**Overview of maximum zone-centre phonon frequency without LO shift, density, volume per atom and elastic constant C12 in crystals of space group P3m1 that contain sulfur**

This table collects 7 crystals of space group P3m1 that contain sulfur. Their maximum zone-centre phonon frequency without LO shift, density, volume per atom and elastic constant C12 were calculated with the unnamed plane-wave code at the PBEsol level.

| crystal | max. phonon at Γ, no LO shift (cm⁻¹) | density (g/cm³) | volume per atom (Å³) | C12 (GPa) |
|---|---|---|---|---|
| Pb2SeS | 155 | 6.6 | 33.208 | 57 |
| Pb4TeSe2S | 197 | 6.6 | 36.077 | 50 |
| ZnCuS2 | 329 | 4.5 | 17.979 | 68 |
| Cu6TeSeS4 | 337 | 5.4 | 18.323 | 79 |
| MgZn2CdS4 | 378 | 3.8 | 21.353 | 52 |
| Zn2BeSe2S | 528 | 4.7 | 19.577 | 49 |
| TaMoCS | 586 | 10.6 | 12.576 | 151 |

At the upper end of the elastic constant C12 range is TaMoCS, with 151 GPa. At the lower end is Zn2BeSe2S, with 49 GPa. Crystals with a higher elastic constant C12 tend to have a smaller volume per atom, though not in every case. An example that goes the other way: the elastic constant C12 of Pb2SeS (57 GPa) is higher than that of Zn2BeSe2S (49 GPa), and still Pb2SeS has a larger volume per atom, 33.208 Å³ compared with 19.577 Å³. If you split the table, the 4 crystals that contain selenium come to a mean elastic constant C12 of 59 GPa, compared with 90 GPa for the rest.